Table of computed elastic constant C12, formation energy and shear modulus for crystals that contain silicon

For 6 crystals that contain silicon, the table reports the elastic constant C12, formation energy and shear modulus. All entries come from PBE+D3(BJ) calculations that we run in CP2K 2026.2.

| crystal | structure | C12 (GPa) | formation energy (eV/atom) | shear modulus (GPa) |
|---|---|---|---|---|
| SiGe9 | I-4m2 | 13.10 | 0.0159 | 50 |
| Ba3Si | P6_3/mcm | 4.78 | -0.0457 | 4 |
| BaSi2 | P6/mmm | 58.10 | -0.3289 | 22 |
| Ba3Si2 | P4_32_12 | 20.13 | -0.3591 | 17 |
| BaAlSi | P-6m2 | 32.93 | -0.3933 | 41 |
| ZnSiN2 | R3m | 108.79 | -0.5887 | 93 |

The highest elastic constant C12 belongs to ZnSiN2 (108.79 GPa) and the lowest elastic constant C12 to Ba3Si (4.78 GPa). The formation energy and the elastic constant C12 run in opposite directions: where the formation energy is higher, the elastic constant C12 is usually lower. SiGe9 and Ba3Si illustrate a departure: the formation energy is 0.0159 eV/atom for SiGe9 and -0.0457 eV/atom for Ba3Si, but the elastic constant C12 of SiGe9 (13.10 GPa) is higher than that of Ba3Si (4.78 GPa).